### Computed mean nearest-neighbour distance and band gap for crystals of space group P2_1/c that contain oxygen

Below are the mean nearest-neighbour distance and band gap for 16 crystals of space group P2_1/c that contain oxygen. I computed every value with PBE in Quantum ESPRESSO 7.5.

```
crystal    mean nearest-neighbour distance (Å)  band gap (eV)
LiMoP2O8                                1.5950            0.2
Li2SO4                                  1.6245            6.1
MgSiO3                                  1.7090            4.7
TiSe2O6                                 1.7470            2.5
TiSiO4                                  1.8113            1.5
TiO2                                    1.9101            2.4
TiGeO4                                  1.9204            1.5
TiVO4                                   1.9228            0.0
HfTiO4                                  1.9862            2.2
TiSnO4                                  2.0021            1.8
ZnAg2O2                                 2.0584            0.0
HfNbO4                                  2.0593            0.0
La2MgTiO6                               2.0730            3.3
ZrO2                                    2.0942            3.7
La2ScInO6                               2.1886            3.5
Sr2ZrHfO6                               2.1896            3.9
```

The mean nearest-neighbour distance of Sr2ZrHfO6, 2.1896 Å, is the largest mean nearest-neighbour distance here, while that of LiMoP2O8, 1.5950 Å, is the smallest mean nearest-neighbour distance. I checked whether the band gap tracks the mean nearest-neighbour distance, and in this set it does not in any clear way. I followed one element down its group: TiSiO4 1.8113 Å, TiGeO4 1.9204 Å, TiSnO4 2.0021 Å. The mean nearest-neighbour distance rises at every step. Similar mean nearest-neighbour distance, different band gap: HfNbO4 has 2.0593 Å and 0.0 eV, La2MgTiO6 has 2.0730 Å and 3.3 eV.